### Results for crystals of space group Pm-3m that contain carbon: density and formation energy

For 11 crystals of space group Pm-3m that contain carbon, the table shows the density and formation energy. These were obtained from SCAN calculations in VASP.

```
crystal  density (g/cm³)  formation energy (eV/atom)
Sc3AlC              3.16                       -0.71
Sc3GaC              4.02                       -0.80
Sc3CdC              4.61                       -0.63
Sc3InC              4.66                       -0.87
V4CN3               6.16                       -0.99
Nb4CN3              7.98                       -0.88
Lu3AlC              9.01                       -0.56
Lu3InC             10.20                       -0.72
Lu3TlC             11.70                       -0.71
Hf4CN3             13.78                       -1.80
Ta4CN3             15.16                       -0.84
```

In this table, the formation energy and the density show no clear relation.